For 16 crystals of four elements we compute the Young's modulus and bulk modulus with PET-OMat-S, using UPET 0.3.1, and collect the results in the table below.

```
crystal             Young's modulus (GPa)  bulk modulus (GPa)
Ti4NbCrN6 (P-3m1)                     344               254.2
Zr3Al2W3C4 (P3m1)                     269               183.1
TiCrAlC (P-3m1)                       260               142.0
MnGaPtRu (F-43m)                      208               185.4
Nb8AlNi2Si (P422)                     203               176.1
Pt2Ir2SiGe3 (Pm)                      190               165.6
ZrTiNi2Si4 (Pm)                       173               149.4
MgSc4NiO8 (F-43m)                     168               143.2
MnGa4FeO8 (F-43m)                     151               159.1
MnAlInNi (P4/mmm)                     147               107.8
Ni7PtSi3Ge (Pm)                       113               167.3
AlGa6As4N3 (R3m)                      100                78.4
Al6Sb2AsP3 (C2)                        93                66.4
AlGa3SbAs3 (P3m1)                      80                53.3
SrNiAgAs2 (I-4m2)                      64                69.2
Na6ZnSe3S (P6_3mc)                     30                26.5
```

Ti4NbCrN6 shows the highest bulk modulus in the table (254.2 GPa), while Na6ZnSe3S shows the lowest (26.5 GPa). As a rule, though not without exception, the crystals with the higher Young's modulus also show the higher bulk modulus. TiCrAlC and Ni7PtSi3Ge depart from the trend. With a Young's modulus of 260 GPa, TiCrAlC exceeds Ni7PtSi3Ge (113 GPa), yet the bulk modulus of TiCrAlC, 142.0 GPa, is lower than that of Ni7PtSi3Ge, 167.3 GPa. The 4 crystals that contain arsenic have a mean bulk modulus of 66.8 GPa, the others one of 155.0 GPa.